Using UPET at the PET-OMat-S level, we have calculated the maximum zone-centre phonon frequency without LO shift, formation energy, Debye temperature and elastic constant C11 of 18 crystals of space group P4/nmm. The results are collected in the table below.

| crystal | max. phonon at Γ, no LO shift (cm⁻¹) | formation energy (eV/atom) | elastic Debye temperature (K) | C11 (GPa) |
|---|---|---|---|---|
| LaVBN | 962.0 | -0.818 | 464.1 | 220 |
| ZrAl2Cu | 320.3 | -0.314 | 408.7 | 152 |
| LaHS | 965.1 | -1.591 | 360.6 | 157 |
| NaCuS | 260.6 | -0.630 | 333.8 | 97 |
| GdNiSi | 313.2 | -0.763 | 311.6 | 155 |
| MnInGe | 227.7 | -0.004 | 293.9 | 91 |
| Nb2Cu3 | 229.4 | 0.066 | 293.4 | 211 |
| TiTaCu | 244.7 | -0.067 | 282.6 | 174 |
| ZrCuSn2 | 193.2 | -0.330 | 279.8 | 151 |
| NaTiAs | 290.9 | -0.597 | 276.4 | 68 |
| NiIrAs | 309.8 | -0.066 | 273.2 | 252 |
| CaLiBi | 345.6 | -0.777 | 229.3 | 69 |
| Cu3Mo2 | 250.5 | 0.182 | 219.7 | 290 |
| CaMnPb | 182.2 | -0.114 | 215.7 | 74 |
| SmBiTe | 119.2 | -1.057 | 187.3 | 88 |
| KMgBi | 233.5 | -0.461 | 167.5 | 43 |
| ZrCuPb2 | 156.3 | -0.025 | 134.1 | 117 |
| NaAuSe | 158.2 | -0.452 | 132.5 | 44 |

The Debye temperature is highest for LaVBN, at 464.1 K, and lowest for NaAuSe, at 132.5 K. In broad terms, the maximum zone-centre phonon frequency without LO shift tends to be higher where the Debye temperature is higher. MnInGe and CaLiBi run counter to this tendency. The Debye temperature of MnInGe (293.9 K) exceeds that of CaLiBi (229.3 K), whereas the maximum zone-centre phonon frequency without LO shift of MnInGe (227.7 cm⁻¹) is lower than that of CaLiBi (345.6 cm⁻¹).